The following table gives effective electron mass, minimum direct gap, effective hole mass and formation energy for 7 crystals that contain oxygen. Each value is a calculated one. The method is PBE, and the program is GPAW.

| crystal | electron mass (mₑ) | minimum direct gap (eV) | hole mass (mₑ) | formation energy (eV/atom) |
|---|---|---|---|---|
| CaLaAlO4 (I4mm) | 0.7 | 3.5 | 1.4 | -3.1384 |
| LaAl2SbO6 (R3) | 0.5 | 3.4 | 2.2 | -2.6117 |
| TaNbO5 (Pmn2_1) | 0.6 | 2.9 | 2.3 | -2.7539 |
| Mg4NbInO8 (I-4) | 0.4 | 2.7 | 3.7 | -2.3768 |
| HfTi2SnO8 (Imm2) | 0.8 | 1.8 | 2.1 | -2.7358 |
| SiSn3O8 (Cmmm) | 0.2 | 1.1 | 1.6 | -1.7957 |
| Na2CuAgO4 (Amm2) | 1.0 | 0.7 | 2.2 | -0.7922 |

- The formation energy tends to fall as the minimum direct gap rises. When the minimum direct gap is larger, the formation energy is mostly lower.
- LaAl2SbO6 and TaNbO5 go against this trend. LaAl2SbO6 has the larger minimum direct gap of the two, 3.4 eV against 2.9 eV. Yet its formation energy is higher: -2.6117 eV/atom against -2.7539 eV/atom.
- Na2CuAgO4 has the highest formation energy in the table, -0.7922 eV/atom. CaLaAlO4 has the lowest, -3.1384 eV/atom.